For 11 films with (010) faces, we collect here the ionisation energy, electron affinity and band gap as calculated with PW91 using GPAW. The geometries were taken from an earlier relaxation carried out with PBEsol.

```
crystal           crystal structure              film  ionisation energy (eV)  electron affinity (eV)  band gap (eV)
Si5Sn(010)                     Imm2  17.8 Å, H-capped                    4.34                     3.8            0.5
In6Sb2AsP3(010)                  Cm            19.5 Å                    4.59                     4.2            0.4
In3As2P(010)                   Imm2            12.8 Å                    4.85                     4.0            0.8
AlGa2In2As5(010)                 Cm             8.2 Å                    4.97                     3.8            1.2
Si7C(010)                        Cm             3.6 Å                    5.03                     4.3            0.7
Al3GaSb3P(010)                   Cm             4.2 Å                    5.07                     3.5            1.5
GaAlP2(010)                  Pmc2_1            20.0 Å                    5.47                     3.8            1.6
AlGa2InS6(010)                   Cm             5.5 Å                    5.78                     4.2            1.6
Nb2O5(010)                     Pmmn            19.3 Å                    5.85                     4.9            0.9
GeTe2O6(010)                 P2_1/c            13.8 Å                    6.82                     4.3            2.6
SnSiO4(010)                    Cmmm             9.7 Å                    6.88                     5.6            1.2
```

There is a general trend for the band gap to be larger where the ionisation energy is higher. Nb2O5(010) does not fit this tendency: its ionisation energy is higher than that of Al3GaSb3P(010) (5.85 eV against 5.07 eV), yet its band gap is smaller (0.9 eV against 1.5 eV). The tendency fails for SnSiO4(010) and GaAlP2(010) too. Here SnSiO4(010) is the one with the higher ionisation energy, 6.88 eV as opposed to 5.47 eV, while its band gap is smaller than that of GaAlP2(010) (1.2 eV and 1.6 eV).